Comparing maximum atomic spin moment and gap between filled and empty levels in point defects in crystals that contain vanadium

Here we look at 7 point defects in crystals that contain vanadium. For each one, the table gives the maximum atomic spin moment and gap between filled and empty levels, calculated with PBE using SIESTA 5.4.2. The crystal structures used here were relaxed beforehand with a different method, PBEsol.

| crystal | crystal structure | defect | max. spin moment of an atom (μB) | gap between filled and empty levels (eV) |
|---|---|---|---|---|
| VTl3S4 | I-43m | I-doped, cell of 32 atoms | 0.89 | 0.00 |
| VAlSe4 | I-4 | V-on-Al antisite, +1.2% biaxial strain in the (001) plane, cell of 30 atoms | 1.02 | 0.00 |
| Ta3VO10 | Amm2 | 5% N | 0.67 | 0.76 |
| V2CoO6 | C2/m | V vacancy, cell of 26 atoms | 2.72 | 0.22 |
| VCoNiSi3 | R3m | Co-on-Si antisite (next to 3 Co and 1 Ni), cell of 24 atoms | 0.99 | 0.25 |
| YVO4 | I4_1/amd | V vacancy, cell of 35 atoms | 0.38 | 0.82 |
| Na3VO4 | I-42m | V vacancy, cell of 31 atoms | 0.26 | 0.79 |

The 4 crystals that contain oxygen have a mean gap between filled and empty levels of 0.65 eV, while the rest have a mean of 0.08 eV. There is a tendency in the table: where the gap between filled and empty levels is larger, the maximum atomic spin moment is usually smaller. It is a tendency, not a strict law, so some crystals may not follow it. We can see an exception when we compare the V vacancy in V2CoO6 with I-doped VTl3S4. The V vacancy in V2CoO6 has the larger gap between filled and empty levels (0.22 eV against 0.00 eV), and yet its maximum atomic spin moment of 2.72 μB is larger than the 0.89 μB of I-doped VTl3S4.